Computed volume per atom, band gap and density of crystals of space group P1

We calculated the volume per atom, band gap and density of 17 crystals of space group P1 with PBEsol. The runs were done in VASP. The table below collects the results. The calculations do not produce the mean atomic mass. We obtain it from the formula of each crystal.

```
crystal        volume per atom (Å³)  band gap (eV)  density (g/cm³)  mean atomic mass (u)
In2SbAs                       31.34          0.000            5.647                106.58
In4SbAsP2                     28.30          0.000            5.266                 89.74
Nb2AsP                        16.33          0.000            7.413                 72.93
In5SbAs3P                     28.85          0.000            5.477                 95.16
In4Cu4TeSe3S4                 22.96          0.000            5.451                 75.39
In10Sb3As6P                   29.78          0.000            5.560                 99.70
Pt8SeS7                       17.13          0.192           11.296                116.50
CdCu2GeS4                     19.41          0.254            4.708                 55.05
AlGaIn2Se6                    26.86          0.771            4.947                 80.02
La3Y3TaNbS14                  22.55          0.982            4.705                 63.92
K4Zn3CdO6                     15.62          1.146            4.260                 40.07
Al6GaBP8                      19.15          1.215            2.657                 30.64
Ge2SnS2O4                     17.57          1.671            4.118                 43.57
Ga3InS6                       22.16          1.778            3.869                 51.63
K8TiPbO8                      19.69          1.914            3.260                 38.66
YAlGaN3                       12.72          2.299            4.952                 37.94
Li3AlGa2S3O3                  12.93          2.392            3.548                 27.62
```

We observe a positive trend between the mean atomic mass and the volume per atom. Exceptions may occur. Pt8SeS7 and In4Cu4TeSe3S4 run against this trend. Pt8SeS7 has the higher mean atomic mass (116.50 u against 75.39 u). Yet its volume per atom is smaller (17.13 Å³ against 22.96 Å³). The mean volume per atom is 29.57 Å³ over the 4 crystals that contain antimony. It is 18.85 Å³ over the remaining crystals.